Computed values for crystals of three elements: volume per atom and elastic constant C33

The table lists the volume per atom and elastic constant C33 of 15 crystals of three elements, calculated with SevenNet-0 in SevenNet 0.13.0.

```
crystal   structure  volume per atom (Å³)  C33 (GPa)
Sr4BiSb        I4mm                  39.1         54
Si4Ge5Pb      I-4m2                  24.1         75
Zn2SeS        P-4m2                  21.9         85
BaCaF4         R-3m                  17.4        102
Sc3C2Br       P-3m1                  15.7        165
LiSnO3         P4mm                  13.7        206
ScGaN2         P3m1                  13.3        206
HfZnO3          R3c                  11.8        248
TiNbO4       I4_1/a                  10.5        248
Nb4NiSn      P4/mcc                  17.8        262
Fe4AsP         P4mm                  12.0        273
ZrMoN2       P4/nmm                  11.2        339
Si7GeC8        P3m1                  10.7        405
NbSiC        P4/nmm                  12.3        442
ZrTiN2       P4/mmm                  11.1        550
```

- No crystal in the table has an elastic constant C33 above that of ZrTiN2, which is 550 GPa, and none has one below that of Sr4BiSb, which is 54 GPa.
- As a tendency, a larger volume per atom goes with a lower elastic constant C33. A few crystals may depart from it.
- Not every pair follows the tendency. NbSiC has the larger volume per atom (12.3 Å³, compared with 10.5 Å³ for TiNbO4), yet its elastic constant C33 is higher (442 GPa, compared with 248 GPa).
- Although ZrMoN2 and ZrTiN2 are nearly equal in volume per atom, 11.2 Å³ against 11.1 Å³, they differ clearly in elastic constant C33, 339 GPa against 550 GPa.
- The 3 crystals that contain nitrogen have a mean elastic constant C33 of 365 GPa. For the others, the mean is 214 GPa.